**The lattice parameter a, density and band gap of crystals of space group P-4m2 that contain phosphorus**

Using GPAW at the PBEsol+D3 level, we have calculated the lattice parameter a, density and band gap of 6 crystals of space group P-4m2 that contain phosphorus, and the table below sets them side by side. The column for the mean atomic mass requires no calculation, as it is given by the formula of each crystal. As a rule, band gaps from PBEsol+D3 come out smaller than measured values.

\begin{tabular}{lrrrr}
\hline
crystal & a (Å) & density (g/cm³) & band gap (eV) & mean atomic mass (u) \\
\hline
In2BiP & 4.40 & 6.4 & 0.0 & 117.4 \\
GaInP2 & 3.98 & 4.5 & 1.0 & 61.6 \\
GaAlP2 & 3.86 & 3.2 & 1.5 & 39.7 \\
Ga2PN & 3.54 & 4.9 & 0.0 & 46.1 \\
Al2PN & 3.46 & 2.8 & 0.0 & 24.7 \\
B2PN & 2.88 & 3.2 & 0.3 & 16.7 \\
\hline
\end{tabular}

On the whole, crystals with a higher mean atomic mass also tend to have a larger lattice parameter a, although the trend is not without exceptions. The tendency does not hold for Ga2PN and GaAlP2. With a higher mean atomic mass (46.1 u against 39.7 u), Ga2PN still has a smaller lattice parameter a (3.54 Å against 3.86 Å). Along B2PN 2.88 Å, Al2PN 3.46 Å, Ga2PN 3.54 Å, where only one element changes and it descends its group, the lattice parameter a increases at every step. If we separate out the 3 crystals that contain nitrogen, their mean lattice parameter a comes to 3.29 Å, compared with 4.08 Å for the others. Of the crystals in the table, In2BiP has the largest lattice parameter a, 4.40 Å, and B2PN the smallest, 2.88 Å.